Band gap and surface energy for a set of films that contain potassium

The table below lists the band gap and surface energy of 9 films that contain potassium, calculated with PBE in ABINIT.

| crystal | crystal structure | film | band gap (eV) | surface energy (J/m²) |
|---|---|---|---|---|
| K5AuSb2(10-10) | R-3m | 6.9 Å | 0.000 | 0.337 |
| KAu2(10-10) | P6_3/mmc | 15.0 Å | 0.000 | 0.321 |
| KTl2Bi(110) | Heusler | 11.5 Å | 0.000 | 0.225 |
| K3P(0001) | P6_3/mmc | 20.3 Å | 0.238 | 0.209 |
| K3I2Br(10-10) | P-3m1 | 4.3 Å | 2.937 | 0.191 |
| KCl(110) | CsCl type | 16.3 Å | 4.227 | 0.180 |
| KF(001) | rock salt | 10.8 Å | 5.149 | 0.176 |
| KI(110) | CsCl type | 12.3 Å | 3.039 | 0.119 |
| KBr(001) | rock salt | 6.7 Å | 4.324 | 0.101 |

Where a crystal has a higher surface energy than another, its band gap is in most cases smaller. Exceptions exist, such as KCl(110) compared with KI(110). The surface energy of KCl(110) (0.180 J/m²) is higher than that of KI(110) (0.119 J/m²), but its band gap (4.227 eV) is larger than 3.039 eV. In terms of surface energy, K5AuSb2(10-10) comes out on top with 0.337 J/m², and KBr(001) at the bottom with 0.101 J/m².